The following table reports calculated values of the effective electron mass, effective hole mass and band gap for 6 crystals that contain hafnium, obtained at the r2SCAN level in VASP 6.6.1. Structural relaxation preceded the calculations and was performed with PBE+D3(BJ). The mean atomic mass given in the table is not a calculated result but follows directly from the chemical formula.

| crystal | structure | mean atomic mass (u) | electron mass (mₑ) | hole mass (mₑ) | band gap (eV) |
|---|---|---|---|---|---|
| Zr4HfSe5S5 | P3m1 | 73.2 | 0.574 | 0.291 | 0.42 |
| Zr2Hf2Se5S3 | P3m1 | 85.9 | 0.463 | 0.284 | 0.45 |
| HfPtSe3S | Cm | 107.1 | 0.475 | 0.542 | 0.48 |
| Hf2TiSnS8 | Cm | 65.0 | 0.561 | 0.651 | 0.59 |
| HfSeS | P3m1 | 96.5 | 0.536 | 0.332 | 0.87 |
| HfSn2S6 | C2/m | 67.6 | 0.727 | 0.566 | 0.93 |

In most of these crystals a larger band gap is matched by a larger effective hole mass, although this holds as a tendency rather than a rule. One departure from the trend concerns Zr2Hf2Se5S3 and Zr4HfSe5S5. Although the band gap of Zr2Hf2Se5S3 is larger, at 0.45 eV compared with 0.42 eV, its effective hole mass is smaller, 0.284 mₑ against 0.291 mₑ. Zr4HfSe5S5 has the smallest band gap in the table, 0.42 eV, whereas that of HfSn2S6, 0.93 eV, is the largest.